## Table of density of states near the Fermi level, formation energy and volume per atom for crystals of space group P4mm

The density of states near the Fermi level, formation energy and volume per atom of 9 crystals of space group P4mm were obtained from PBE calculations run in VASP, and the results are tabulated here. The mean atomic mass was taken from the formula and was not calculated.

```
crystal     DOS within 0.2 eV of the Fermi level (states/eV per atom)  formation energy (eV/atom)  volume per atom (Å³)  mean atomic mass (u)
Li3Zn3Cu2                                                        0.31                       -0.10                  13.8                    43
ZrHfNi6B                                                         0.46                       -0.47                  12.4                    70
TiZn2Ni2Au                                                       0.76                       -0.29                  13.9                    82
Cr2WMoN2                                                         0.53                       -0.21                  10.8                    69
SrZrGa4Pd4                                                       0.59                       -0.61                  18.9                    88
MgZrOs2C4                                                        0.51                        0.33                  12.3                    68
SrZrPd4Si4                                                       0.53                       -0.70                  17.5                    72
Ni3PtSi4                                                         0.30                       -0.46                  12.6                    60
BaZrIn3Sn3                                                       0.61                       -0.24                  27.4                   116
```

The mean atomic mass tended to follow the density of states near the Fermi level. Crystals whose density of states near the Fermi level was higher generally showed a higher mean atomic mass. One counterexample was Li3Zn3Cu2, whose density of states near the Fermi level of 0.31 states/eV per atom was higher than that of Ni3PtSi4, at 0.30 states/eV per atom. Its mean atomic mass, 43 u, was nevertheless lower than the 60 u found for Ni3PtSi4. The densities here were expected to be slightly too low, as PBE usually gives volumes slightly larger than measured.